# Minimum direct gap and formation energy for a set of crystals of space group Cm

Calculations with r2SCAN, performed in GPAW, yield the minimum direct gap and formation energy of the 18 crystals of space group Cm listed below.

```
crystal      minimum direct gap (eV)  formation energy (eV/atom)
Pb4IBr7                         3.01                       -1.14
MgVAsO6                         2.57                       -2.11
VZnAsO6                         2.45                       -1.78
Al4GaAs5                        2.23                       -0.60
Zn2Cd3Se2S3                     1.50                       -0.84
Cd3SeS2                         1.32                       -0.79
AlB3PN3                         1.29                       -0.71
Zn3Cd5Se4S4                     1.21                       -0.80
Cd5HgS6                         1.19                       -0.72
Zn4Te3S                         1.13                       -0.63
Y3Sc4N7                         1.10                       -2.04
HfCu2HgSeS3                     0.89                       -0.74
AlGa3SbAs3                      0.85                       -0.42
Zn2Cd3HgSe6                     0.82                       -0.69
Ge2BiSbS5                       0.60                       -0.26
Si2Sn3                          0.52                        0.11
Ta2Nb4Se15                      0.48                       -0.62
AlGa2BSb4                       0.33                       -0.02
```

The formation energy and the minimum direct gap tend to move in opposite directions across the table. Of Al4GaAs5 and Y3Sc4N7, it is Al4GaAs5 that has the higher formation energy (-0.60 eV/atom, against -2.04 eV/atom for Y3Sc4N7). Its minimum direct gap, however, is larger: 2.23 eV against 1.10 eV. The 4 crystals that contain arsenic have a mean minimum direct gap of 2.02 eV. For the remaining crystals the mean is 1.10 eV. With respect to the minimum direct gap, the extremes are Pb4IBr7 at 3.01 eV and AlGa2BSb4 at 0.33 eV.